## Results for crystals of space group P3m1: densities of states near the Fermi level

Using FLEUR at the LDA level, we calculated the densities of states near the Fermi level of 6 crystals of space group P3m1. The results are tabulated below. The crystal structures were relaxed beforehand with r2SCAN. The mean atomic mass is derived from the formula alone and is included for reference.

| crystal | mean atomic mass (u) | DOS within 0.2 eV of the Fermi level (states/eV per atom) |
|---|---|---|
| TiNb3Mo2C3 | 61.61 | 0.54 |
| NiTeSe | 88.42 | 0.50 |
| PdTeSe | 104.33 | 0.44 |
| TaMo2CN2 | 68.81 | 0.35 |
| TaW2CN2 | 98.11 | 0.33 |
| PtTeSe | 133.88 | 0.33 |

The density of states near the Fermi level decreases at each step along NiTeSe 0.50 states/eV per atom, PdTeSe 0.44 states/eV per atom, PtTeSe 0.33 states/eV per atom, in which a single element is replaced by the next one down its group. As a rule, though not in every case, the mean atomic mass is lower where the density of states near the Fermi level is higher. For NiTeSe and TaMo2CN2 the pattern is reversed: NiTeSe has the higher density of states near the Fermi level (0.50 states/eV per atom vs 0.35 states/eV per atom) but the higher mean atomic mass (88.42 u vs 68.81 u).